Crystals of space group P-3m1 compared by transverse speeds of sound

We calculated the transverse speeds of sound of 9 crystals of space group P-3m1 with HSE06, using the unnamed plane-wave code, and collected the results in the table below. We list the mean atomic mass for reference. It is taken from the formula rather than computed.

\begin{tabular}{lrr}
\hline
crystal & mean atomic mass (u) & transverse speed of sound (km/s) \\
\hline
BaSrLi2Bi2 & 109 & 2.03 \\
La2Se3 & 103 & 1.67 \\
BaCaLi2Bi2 & 102 & 2.11 \\
Y2Se3 & 83 & 1.58 \\
AlAg & 67 & 2.06 \\
Y2S3 & 55 & 2.02 \\
Sc3CoCu2 & 53 & 2.95 \\
TiMo3N4 & 49 & 5.23 \\
Y2O3 & 45 & 2.99 \\
\hline
\end{tabular}

As a rule of thumb for this table, the higher the mean atomic mass, the lower the transverse speed of sound, although the trend is not strict. For BaSrLi2Bi2 against Y2Se3 it works the other way: the higher mean atomic mass belongs to BaSrLi2Bi2 (109 u against 83 u), but the transverse speed of sound of BaSrLi2Bi2 is higher (2.03 km/s against 1.58 km/s). Likewise, BaCaLi2Bi2 has a higher mean atomic mass than Y2S3 (102 u vs. 55 u) but a transverse speed of sound that is higher (2.11 km/s vs. 2.02 km/s). Looking at the transverse speed of sound, TiMo3N4 comes out on top with 5.23 km/s, and Y2Se3 comes last with 1.58 km/s. For the series Y2O3 2.99 km/s, Y2S3 2.02 km/s, Y2Se3 1.58 km/s, replacing the element with the next one down the group lowers the transverse speed of sound every time.